Change in volume per atom and maximum gap near the Fermi level calculated for copper-doped crystals

What follows is a table of 9 copper-doped crystals. The change in volume per atom and maximum gap near the Fermi level given for each were calculated in VASP with PBE.

| crystal | crystal structure | defect | change in volume (%) | max. gap near the Fermi level (eV) |
|---|---|---|---|---|
| Mg2CdAsP | P3m1 | Cu-doped, cell of 30 atoms | −1.9 | 0.325 |
| ZrHfO4 | P2_1 | Cu-doped, cell of 24 atoms | −1.0 | 3.457 |
| KMgAs | P4/nmm | Cu-doped, cell of 24 atoms | −1.8 | 0.869 |
| K6BrCl5 | P2/m | Cu-doped, cell of 24 atoms | −0.6 | 2.895 |
| K2NiAs2 | C2/c | Cu-doped, cell of 30 atoms | 0.4 | 0.238 |
| MgTe | wurtzite | Cu-doped, cell of 36 atoms | −1.3 | 2.068 |
| MgF2 | Imma | Cu-doped, cell of 24 atoms | −1.2 | 3.750 |
| Zn2SeS | P3m1 | Cu-doped, +3% biaxial strain in the (0001) plane, cell of 36 atoms | −0.4 | 1.175 |
| MgZn3O4 | Pm-3m | Cu-doped, cell of 32 atoms | 0.1 | 0.327 |

If one sorts the table by maximum gap near the Fermi level, the change in volume per atom shows no clear pattern along the list. A similar maximum gap near the Fermi level does not mean a similar change in volume per atom, as Cu-doped Mg2CdAsP and Cu-doped MgZn3O4 show. Their maximum gap near the Fermi level is 0.325 eV and 0.327 eV, their change in volume per atom −1.9 % and 0.1 %. The maximum gap near the Fermi level spans a range from 0.238 eV for Cu-doped K2NiAs2 up to 3.750 eV for Cu-doped MgF2. Taking the 3 crystals that contain arsenic on their own, we find a mean maximum gap near the Fermi level of 0.477 eV. For the remaining crystals the mean is 2.279 eV.